## Values of density and volume per atom in crystals of space group I-4m2 that contain oxygen

This table covers 8 crystals of space group I-4m2 that contain oxygen. Their density and volume per atom were obtained from calculations with LDA+U in SIESTA.

| crystal | density (g/cm³) | volume per atom (Å³) |
|---|---|---|
| Si2CO2 | 3.271 | 10.2 |
| Ti2CO2 | 3.828 | 12.1 |
| Zr2TiSnO8 | 5.267 | 12.5 |
| Li2TiPbO4 | 5.646 | 12.2 |
| BaSrCu4O4 | 6.167 | 14.6 |
| NbVBi2O8 | 6.428 | 14.9 |
| HfTiO4 | 6.470 | 12.4 |
| Sn2CO2 | 6.645 | 14.1 |

Of all entries, the largest volume per atom belongs to NbVBi2O8 (14.9 Å³) and the smallest volume per atom to Si2CO2 (10.2 Å³). The volume per atom and the density tend to rise together in this table. One departure from the trend concerns BaSrCu4O4 and HfTiO4. The volume per atom is 14.6 Å³ for BaSrCu4O4 and 12.4 Å³ for HfTiO4, while the density is 6.167 g/cm³ and 6.470 g/cm³ respectively, so the density of BaSrCu4O4 is lower. In a crystal, density equals mean atomic mass over volume per atom. The quotient in u per Å³ becomes a density in g/cm³ when multiplied by 1.6605. Ti2CO2 and Li2TiPbO4 have nearly the same volume per atom (12.1 Å³ and 12.2 Å³) but clearly different values of the density, at 3.828 g/cm³ and 5.646 g/cm³.